## Calculated density, elastic constant C12 and elastic constant C44 of crystals of space group Pa-3

In the table below, 7 crystals of space group Pa-3 are listed together with their density, elastic constant C12 and elastic constant C44, which were calculated with LDA using CP2K.

| crystal | density (g/cm³) | C12 (GPa) | C44 (GPa) |
|---|---|---|---|
| SnO2 | 7.7 | 140.56 | 122 |
| AlAs | 4.1 | 44.81 | 47 |
| ZnSe2 | 6.2 | 59.60 | 42 |
| NiTe2 | 8.3 | 66.52 | 39 |
| AlSb | 4.8 | 34.11 | 37 |
| CdSe2 | 6.4 | 50.73 | 24 |
| HgSe2 | 8.1 | 59.28 | 17 |

For most entries, a higher density is accompanied by a higher elastic constant C12. An exception is found in NiTe2 and SnO2: NiTe2 has the higher density of the two (8.3 g/cm³ against 7.7 g/cm³), yet its elastic constant C12 is lower than that of SnO2 (66.52 GPa against 140.56 GPa). Along ZnSe2 59.60 GPa, CdSe2 50.73 GPa, HgSe2 59.28 GPa, where only one element moves down its group, the elastic constant C12 does not follow a single direction. Volumes calculated with LDA are usually slightly smaller than measured ones, so the densities come out slightly too high.